**Crystals that contain molybdenum: mean nearest-neighbour distance, density and formation energy**

This table holds calculated mean nearest-neighbour distance, density and formation energy for 13 crystals that contain molybdenum. The calculations used PET-OMat-S as implemented in UPET. Mean atomic mass: from the formula, not computed.

```
crystal     structure  mean nearest-neighbour distance (Å)  density (g/cm³)  mean atomic mass (u)  formation energy (eV/atom)
NbMo3Si3Ge         Pm                                2.527            7.191                 67.21                       -0.24
ZrTiMoC         P-6m2                                2.370            6.834                 61.76                       -0.25
AlGaMo6          Pm-3                                2.546            9.150                 84.05                       -0.18
Hf6Ga2Mo        P-62m                                2.819           11.902                145.15                       -0.22
CsLiMoS4        F-43m                                2.520            2.098                 52.01                       -0.84
Ni3Ag3Mo2          Pm                                2.542            9.839                 86.45                        0.40
WMoN2            Pmm2                                2.185           12.450                 76.95                       -0.31
WMo            P4/nmm                                2.746           14.538                139.90                       -0.01
TiMo2            Fmmm                                2.694            8.339                 79.92                       -0.07
W3Mo5N8          P3m1                                2.175           11.664                 71.46                       -0.42
W3Mo2            Fmmm                                2.744           15.408                148.68                        0.00
Hf2MnAl2Mo       Amm2                                2.689            9.320                 93.64                       -0.34
VMoC2            P3m1                                2.143            7.179                 42.73                       -0.19
```

The largest mean nearest-neighbour distance belongs to Hf6Ga2Mo, at 2.819 Å. The smallest mean nearest-neighbour distance belongs to VMoC2, at 2.143 Å. A larger mean nearest-neighbour distance mostly goes with a higher mean atomic mass in this table. CsLiMoS4 has a larger mean nearest-neighbour distance than W3Mo5N8 (2.520 Å against 2.175 Å). Its mean atomic mass is nevertheless lower: 52.01 u against 71.46 u. The same holds for NbMo3Si3Ge against WMoN2: mean nearest-neighbour distance 2.527 Å against 2.185 Å, hence larger for NbMo3Si3Ge, while the mean atomic mass of NbMo3Si3Ge (67.21 u) is lower than the 76.95 u of WMoN2.